**Results for point defects in crystals that contain zinc: distance to the site's neighbours and change in volume per atom**

The following table contains calculated distance to the site's neighbours and change in volume per atom for 12 point defects in crystals that contain zinc. The calculations were done with SevenNet-0 in SevenNet.

| crystal | crystal structure | defect | mean distance to neighbours (Å) | change in volume (%) |
|---|---|---|---|---|
| MgZnCd2S4 | Pm | 12.5% Cl | 2.676 | 1.55 |
| TiZnO3 | R3c | In-doped, cell of 40 atoms | 2.200 | 1.37 |
| ZnAg2I4 | Pmn2_1 | Li-doped, cell of 28 atoms | 2.751 | 0.68 |
| MgZn4CdO6 | P3m1 | 16.7% N | 2.042 | 0.59 |
| Zn2SeS | P3m1 | 25% P | 2.370 | 0.58 |
| Mg5ZnO6 | C2/m | 10% Cu | 2.151 | 0.20 |
| Mg3Zn2CdO6 | P3m1 | Ni-doped, cell of 36 atoms | 2.020 | -0.16 |
| Mg4ZnO5 | C2/m | 12.5% Li | 2.175 | -1.06 |
| ZnTe | zinc blende | As-doped, cell of 32 atoms | 2.446 | -1.12 |
| MgZn3Hg2Te6 | Cm | 8.33% As | 2.563 | -1.77 |
| ZnHgS2 | P3m1 | Li-doped, cell of 36 atoms | 2.389 | -1.80 |
| CdZnS2 | P3m1 | 5.56% N | 2.114 | -2.08 |

The change in volume per atom ranges from -2.08 % for CdZnS2 with 5.56% N to 1.55 % for MgZnCd2S4 with 12.5% Cl. The distance to the site's neighbours and the change in volume per atom do not appear to be related in any clear way here. Although their distances to the site's neighbours are almost equal, at 2.370 Å for Zn2SeS with 25% P and 2.389 Å for Li-doped ZnHgS2, the change in volume per atom differs clearly: 0.58 % against -1.80 %.